All values in the table come from PW91 calculations in GPAW, and they cover the band gap, electron affinity and ionisation energy of 12 films that contain cadmium. For the geometries, I used structures relaxed with PBE.

```
crystal             crystal structure                    film  band gap (eV)  electron affinity (eV)  ionisation energy (eV)
MgZnCd2Te4(010)                    Cm                   4.6 Å            2.4                     3.2                    5.55
ZnCd2Te3(11-20)                  P3m1                   9.2 Å            1.4                     3.9                    5.36
MgCdS2(11-20)                    P3m1                   8.2 Å            2.4                     4.0                    6.40
Cd2Si2BiAs3(11-20)                  –  8 Å, Bi at the surface            0.2                     4.1                    4.30
ZnCd3Te2Se2(010)                   Cm                   8.9 Å            1.4                     4.1                    5.52
ZnCdSeS(11-20)                   P3m1                   8.2 Å            1.9                     4.2                    6.08
CdTe(10-10)                  wurtzite                  16.1 Å            1.1                     4.3                    5.36
Cd2Si2SbAs3(11-20)                  –  8 Å, Sb at the surface            0.2                     4.3                    4.58
ZnCd2SeS2(010)                   Imm2                   8.3 Å            1.5                     4.4                    5.84
MnCdSe2(11-20)                    R3m                   8.6 Å            0.5                     4.4                    4.89
CdZnS2(10-10)                  P6_3mc                  10.4 Å            1.2                     4.6                    5.78
CdS(110)                  zinc blende                  12.6 Å            1.5                     4.6                    6.10
```

Broadly speaking, a crystal with a higher ionisation energy also has a larger band gap, but the pattern is not strict. CdS(110) doesn't follow this. Its ionisation energy is higher than that of MgZnCd2Te4(010) (6.10 eV against 5.55 eV), yet its band gap, 1.5 eV, is smaller than the 2.4 eV of MgZnCd2Te4(010). In terms of ionisation energy, the range runs from 4.30 eV for Cd2Si2BiAs3(11-20) up to 6.40 eV for MgCdS2(11-20).